## Table of volume per atom, density and maximum zone-centre phonon frequency without LO shift for crystals of space group I4/mmm

Using LAMMPS 22 Jul 2025 with EAM, I obtained the volume per atom, density and maximum zone-centre phonon frequency without LO shift of 12 crystals of space group I4/mmm, listed in the table below. The mean atomic mass follows from the formula alone and is not a result of the calculations.

```
crystal,volume per atom (Å³),density (g/cm³),mean atomic mass (u),"max. phonon at Γ, no LO shift (cm⁻¹)"
Al2CoNi,11.5,6.2,42.90,374.73
Co2NiCu,11.2,8.9,60.03,309.78
Fe4Ni3Pt,11.4,10.8,74.32,293.99
Al10CuPt4,16.9,7.3,74.25,293.58
NiCu3,11.6,8.9,62.33,288.98
Fe5Cu3,12.0,8.2,58.73,270.18
Cu3Pd,12.7,9.7,74.26,252.08
Ni2Pd,12.4,10.0,74.60,251.07
CuPt2,13.6,18.5,151.24,215.47
TaW6,16.1,18.9,183.43,193.89
Ag3Pd,16.3,10.9,107.51,186.11
Au3Pd,16.4,17.7,174.33,146.03
```

The maximum zone-centre phonon frequency without LO shift ranges from 146.03 cm⁻¹ for Au3Pd to 374.73 cm⁻¹ for Al2CoNi. In general, the maximum zone-centre phonon frequency without LO shift is lower where the mean atomic mass is higher, though not in every case. This does not hold for Fe4Ni3Pt and Fe5Cu3. Although the mean atomic mass of Fe4Ni3Pt is higher (74.32 u compared with 58.73 u), its maximum zone-centre phonon frequency without LO shift of 293.99 cm⁻¹ is higher than the 270.18 cm⁻¹ of Fe5Cu3.